Calculated effective hole mass and effective electron mass of elemental crystals

Using VASP with PBE, we computed the effective hole mass and effective electron mass for a set of 6 elemental crystals, listed in the table that follows.

```
crystal	hole mass (mₑ)	electron mass (mₑ)
Si (diamond)	0.22	0.272
C (diamond)	0.35	0.397
Si (I-43m)	0.41	0.652
Si (P6_3/mmc)	0.28	0.332
Si (Cmcm)	0.30	0.299
Se (P3_221)	0.47	0.249
```

There is no clear link between the effective hole mass and the effective electron mass in these results. The largest effective electron mass belongs to Si (I-43m) and the smallest effective electron mass to Se, with 0.652 mₑ and 0.249 mₑ respectively.